# Effective electron mass and band gap of crystals that contain nitrogen

This table holds effective electron mass and band gap for 7 crystals that contain nitrogen. The calculations used r2SCAN as implemented in Quantum ESPRESSO. Geometries were taken from an earlier relaxation with PBE+D3(BJ). The mean atomic mass was not computed. It is taken from each formula.

| crystal | structure | mean atomic mass (u) | electron mass (mₑ) | band gap (eV) |
|---|---|---|---|---|
| ZrIN | Pmmn | 77.38 | 0.45 | 1.744 |
| ZrTi3N4Cl4 | Cmm2 | 36.05 | 0.52 | 1.198 |
| AlB5P3N3 | Cm | 18.00 | 0.52 | 0.659 |
| AlB3PN3 | Pmm2 | 16.55 | 0.51 | 1.672 |
| KH2N | P4_2/ncm | 13.78 | 0.42 | 3.030 |
| NaH2N | P4_2/ncm | 9.75 | 0.39 | 3.022 |
| LiH2N | P4_2/ncm | 5.74 | 0.51 | 3.974 |

Replacing one element by the next in its group does not move the effective electron mass in one direction (LiH2N 0.51 mₑ, NaH2N 0.39 mₑ, KH2N 0.42 mₑ). Where the band gap is larger, the effective electron mass is usually smaller. Compare LiH2N and NaH2N. LiH2N has a larger band gap (3.974 eV, against 3.022 eV for NaH2N), but a larger effective electron mass (0.51 mₑ, against 0.39 mₑ). Of the crystals, 3 contain hydrogen. Their mean effective electron mass is 0.44 mₑ, against 0.50 mₑ for the others.